# Status of the effective electron mass and mean nearest-neighbour distance calculations for crystals of four elements

Below are the effective electron mass and mean nearest-neighbour distance for 9 crystals of four elements. I obtained every value from PBE calculations run in GPAW 26.7.0. These results do not establish that all of the crystals can be made. Some of them exist so far only on paper.

| crystal | structure | electron mass (mₑ) | mean nearest-neighbour distance (Å) |
|---|---|---|---|
| BiSb3Te4Se2 | Pm | 0.1 | 2.9266 |
| Ge4SnTe4S | Cm | 0.2 | 2.7612 |
| K2AlAgCl6 | Fm-3m | 0.3 | 2.6329 |
| AlAuAsBr | R3m | 0.2 | 2.4259 |
| Cs2NaInF6 | Fm-3m | 0.6 | 2.3654 |
| BaSn3Pb2O9 | P4/mmm | 0.2 | 2.2335 |
| MgMoPb2O6 | C2/m | 1.0 | 2.0859 |
| Zr2TiSiO8 | I-4 | 2.4 | 1.8334 |
| SiGeN2O | Cc | 0.4 | 1.7158 |

BiSb3Te4Se2 comes out with the largest mean nearest-neighbour distance in the table, 2.9266 Å, while the smallest mean nearest-neighbour distance, 1.7158 Å, belongs to SiGeN2O. I see a general tendency for a larger effective electron mass to go with a smaller mean nearest-neighbour distance.

I note an exception in K2AlAgCl6 compared with BaSn3Pb2O9: its effective electron mass is larger (0.3 mₑ versus 0.2 mₑ), while its mean nearest-neighbour distance is larger (2.6329 Å versus 2.2335 Å). The same kind of exception appears for MgMoPb2O6 and SiGeN2O. With 1.0 mₑ, the effective electron mass of MgMoPb2O6 is larger than the 0.4 mₑ of SiGeN2O, yet the mean nearest-neighbour distance of MgMoPb2O6, 2.0859 Å, is larger than that of SiGeN2O, 1.7158 Å.